**Effective electron mass and minimum direct gap across crystals that contain tantalum**

For 10 crystals that contain tantalum, effective electron mass and minimum direct gap were calculated with LDA using SIESTA. The results are tabulated below. Structural relaxation preceded these calculations and was done with PBEsol. The mean atomic mass column follows directly from each formula and was not calculated.

\begin{tabular}{lrrr}
\hline
crystal & electron mass (mₑ) & mean atomic mass (u) & minimum direct gap (eV) \\
\hline
K2TaVO6 (Amm2) & 0.728 & 40.61 & 2.289 \\
Na2TaNbO6 (Pm) & 0.434 & 41.58 & 2.204 \\
K2TaNbO6 (Amm2) & 0.432 & 44.80 & 2.078 \\
TaAlO4 (Pbcn) & 0.843 & 45.32 & 3.220 \\
ScTaGe2O6 (Pmm2) & 0.554 & 46.72 & 2.905 \\
K2TaSbO6 (P4/mmm) & 0.212 & 47.69 & 1.139 \\
TaGaO4 (P2/c) & 0.913 & 52.44 & 3.447 \\
MgTa2O6 (P-42\_1m) & 1.201 & 53.58 & 3.206 \\
ScTaSn2O6 (Pmm2) & 0.339 & 55.93 & 2.156 \\
Ba2ScTaO6 (P4/mmm) & 0.539 & 59.66 & 2.799 \\
\hline
\end{tabular}

Crystals with a larger effective electron mass mostly have a larger minimum direct gap. Against this tendency, K2TaVO6 has a larger effective electron mass than ScTaGe2O6 (0.728 mₑ against 0.554 mₑ) and still a smaller minimum direct gap (2.289 eV against 2.905 eV).